### Minimum direct gaps of crystals of three elements

The following table gives calculated minimum direct gaps for 10 crystals of three elements. The calculations used vdW-DF and were carried out in SIESTA. Before these calculations, all structures had been relaxed with PBE+D3(BJ). Unlike the other columns, the mean atomic mass needs no calculation, since the formula alone determines it.

| crystal | minimum direct gap (eV) | mean atomic mass (u) |
|---|---|---|
| SnPbAs2 (R3m) | 0.351 | 118.94 |
| Ga8Se7S (Cm) | 0.982 | 71.42 |
| HgSiO3 (C2/m) | 1.032 | 55.33 |
| W3MoSe8 (Pmm2) | 1.177 | 106.60 |
| Ga2SeS (P-3m1) | 1.333 | 62.62 |
| WTeS (R3m) | 1.666 | 114.50 |
| LaAlO3 (R3m) | 1.705 | 42.78 |
| MgGeO3 (P4mm) | 2.435 | 28.99 |
| MgTiO3 (P4mm) | 3.236 | 24.03 |
| ScAlO3 (P3m1) | 3.821 | 23.99 |

Sorting by minimum direct gap and by mean atomic mass gives broadly opposite orders, since crystals with a larger minimum direct gap tend to have a lower mean atomic mass. WTeS and HgSiO3 go against this tendency. The minimum direct gap of WTeS (1.666 eV) is larger than that of HgSiO3 (1.032 eV), yet its mean atomic mass (114.50 u) is higher than the mean atomic mass of HgSiO3 (55.33 u).

Splitting the table by whether the crystals contain oxygen gives a mean minimum direct gap of 2.446 eV for those 5 crystals and 1.102 eV for the rest. The largest minimum direct gap in the table belongs to ScAlO3, and the smallest minimum direct gap belongs to SnPbAs2.